# Longitudinal speed of sound, bulk modulus, Debye temperature and Young's modulus across crystals of space group P2/m that contain molybdenum

The 10 crystals of space group P2/m that contain molybdenum in the table below are compared by their longitudinal speed of sound, bulk modulus, Debye temperature and Young's modulus. Every entry is a calculated value, obtained with MACE-MPA-0 as implemented in MACE.

```json
[
  {"crystal": "NbMoAs4", "longitudinal speed of sound (km/s)": 5.87, "bulk modulus (GPa)": 152.6, "elastic Debye temperature (K)": 421.8, "Young's modulus (GPa)": 214},
  {"crystal": "Ti2FeMo", "longitudinal speed of sound (km/s)": 6.21, "bulk modulus (GPa)": 183.3, "elastic Debye temperature (K)": 413.4, "Young's modulus (GPa)": 172},
  {"crystal": "TiTaMo2", "longitudinal speed of sound (km/s)": 5.33, "bulk modulus (GPa)": 212.6, "elastic Debye temperature (K)": 333.2, "Young's modulus (GPa)": 184},
  {"crystal": "IrMo3O8", "longitudinal speed of sound (km/s)": 6.52, "bulk modulus (GPa)": 209.8, "elastic Debye temperature (K)": 455.1, "Young's modulus (GPa)": 184},
  {"crystal": "NiPtMo2", "longitudinal speed of sound (km/s)": 5.03, "bulk modulus (GPa)": 230.7, "elastic Debye temperature (K)": 319.4, "Young's modulus (GPa)": 188},
  {"crystal": "TaW2Mo", "longitudinal speed of sound (km/s)": 5.46, "bulk modulus (GPa)": 322.2, "elastic Debye temperature (K)": 358.7, "Young's modulus (GPa)": 323},
  {"crystal": "TiNbMo2", "longitudinal speed of sound (km/s)": 5.93, "bulk modulus (GPa)": 211.6, "elastic Debye temperature (K)": 360.6, "Young's modulus (GPa)": 171},
  {"crystal": "HfMoTe2Se2", "longitudinal speed of sound (km/s)": 2.64, "bulk modulus (GPa)": 27.3, "elastic Debye temperature (K)": 174.0, "Young's modulus (GPa)": 44},
  {"crystal": "NbCrMo2N4", "longitudinal speed of sound (km/s)": 8.14, "bulk modulus (GPa)": 340.1, "elastic Debye temperature (K)": 674.3, "Young's modulus (GPa)": 407},
  {"crystal": "AlAgPt2Mo12", "longitudinal speed of sound (km/s)": 5.79, "bulk modulus (GPa)": 267.7, "elastic Debye temperature (K)": 353.1, "Young's modulus (GPa)": 210}
]
```

There is a general tendency for the Young's modulus to be higher where the bulk modulus is higher. The tendency does not hold everywhere. For TiTaMo2, the bulk modulus is 212.6 GPa, above the 152.6 GPa of NbMoAs4, but the Young's modulus of TiTaMo2, 184 GPa, is lower than that of NbMoAs4, 214 GPa. The spread in Young's modulus is bounded by HfMoTe2Se2, at 44 GPa, and NbCrMo2N4, at 407 GPa.